We calculated the minimum direct gap, ionisation energy and electron affinity of 13 films that contain antimony with HSE06, using VASP 6.6.1, and list them in the following table. All calculations used structures relaxed beforehand with r2SCAN.

| crystal | crystal structure | film | minimum direct gap (eV) | ionisation energy (eV) | electron affinity (eV) |
|---|---|---|---|---|---|
| AlIn2SbP2(010) | Imm2 | 6.4 Å | 1.18 | 4.964 | 4.560 |
| Ga4BSb2As3(11-20) | R3m | 8.0 Å | 1.34 | 5.102 | 3.990 |
| Al4Sb3As(11-20) | R3m | 8.5 Å | 1.86 | 5.407 | 3.923 |
| Al4GaSb2As3(11-20) | R3m | 8.3 Å | 1.92 | 5.460 | 3.916 |
| GaHgSbTe(11-20) | R3m | 8.9 Å | 1.50 | 5.219 | 3.838 |
| In3SbAsP(010) | Imm2 | 8.9 Å | 1.27 | 5.077 | 3.803 |
| InSb(110) | zinc blende | 13.9 Å | 1.10 | 4.890 | 3.790 |
| CaMg2Sb2(10-11) | P-3m1 | 17.7 Å | 1.64 | 5.292 | 3.783 |
| CdSb(010) | Pbca | 12.4 Å | 1.18 | 4.770 | 3.757 |
| Ga2InSb3(100) | I-4m2 | 8.9 Å | 1.15 | 4.873 | 3.736 |
| CdSiSbN(11-20) | P3m1 | 9.8 Å | 1.43 | 5.136 | 3.701 |
| AlGa2Sb2As(11-20) | P3m1 | 4.2 Å | 2.18 | 5.515 | 3.446 |
| Al4Sb2AsP(010) | Cm | 4.1 Å | 2.60 | 5.963 | 3.442 |

The largest minimum direct gap in the table belongs to Al4Sb2AsP(010) (2.60 eV), the smallest minimum direct gap to InSb(110) (1.10 eV). Across the table, a higher ionisation energy and a larger minimum direct gap generally occur together. Exceptions exist. One is InSb(110), whose ionisation energy of 4.890 eV is higher than the 4.770 eV of CdSb(010), while its minimum direct gap of 1.10 eV is smaller than the 1.18 eV of CdSb(010). Grouping the crystals by whether they contain aluminium gives a mean minimum direct gap of 1.95 eV for the 5 that do and 1.33 eV for the others.